## Calculated formation energy and minimum optical phonon frequency of crystals of space group P3m1

The following table gives formation energy and minimum optical phonon frequency for 11 crystals of space group P3m1. The values were obtained from PET-MAD-S 1.6 calculations performed with UPET.

```
crystal    formation energy (eV/atom)  min. optical phonon at Γ (cm⁻¹)
CuAgRhIr                       0.1422                            60.21
Al2GaBSb4                      0.0270                            43.22
GaIn2SbN2                     −0.1158                            30.61
HgPbTe2                       −0.2453                            12.36
Al3BiAs2                      −0.3490                            48.34
In4AsP3                       −0.3650                            40.81
HgCdTe2                       −0.3943                            26.07
SnPb2Se2S                     −0.5940                            18.79
MgZnSe2                       −1.1519                            56.40
Al6AsN5                       −1.2565                            33.52
LiAlS2                        −1.3399                            91.26
```

Within this set, the minimum optical phonon frequency shows no consistent dependence on the formation energy. Of the crystals listed, 4 contain aluminium. Their mean minimum optical phonon frequency is 54.09 cm⁻¹, while that of the others is 35.04 cm⁻¹.